### Comparing films with (100) faces by band gap, ionisation energy, mean nearest-neighbour distance and electron affinity

Here are 8 films with (100) faces with their band gap, ionisation energy, mean nearest-neighbour distance and electron affinity. Every value comes from an optB88-vdW calculation run in CP2K 2026.2.

```
crystal           crystal structure    film  band gap (eV)  ionisation energy (eV)  mean nearest-neighbour distance (Å)  electron affinity (eV)
SrS3(100)                      Aea2  13.5 Å            0.9                    4.73                                2.335                     3.8
Sc2GeTe2Se2(100)               Imm2   8.5 Å            0.6                    4.91                                2.687                     4.3
HfNF(100)                    Pmn2_1   6.6 Å            2.3                    5.11                                1.980                     2.8
RbAuI3(100)                    C2/m  11.7 Å            0.5                    5.19                                2.904                     4.7
ZrO2(100)                  P4_2/nmc   5.4 Å            2.5                    5.19                                2.079                     2.7
TiO2(100)                  I4_1/amd   5.7 Å            2.1                    7.22                                1.869                     5.1
HfSnO4(100)                    Cmmm  10.2 Å            0.9                    7.54                                2.035                     6.7
NaBF4(100)                     Cmcm   6.8 Å            7.9                    9.74                                1.563                     1.8
```

Of all the crystals here, HfSnO4(100) has the largest electron affinity (6.7 eV) and NaBF4(100) the smallest (1.8 eV). A larger electron affinity mostly comes with a smaller band gap.

Compare TiO2(100) with Sc2GeTe2Se2(100). TiO2(100) has a larger electron affinity, 5.1 eV against 4.3 eV, and still its band gap, at 2.1 eV, is larger than that of Sc2GeTe2Se2(100), at 0.6 eV. Split the table in two. The 3 crystals that contain oxygen average 4.8 eV in electron affinity, the others 3.5 eV.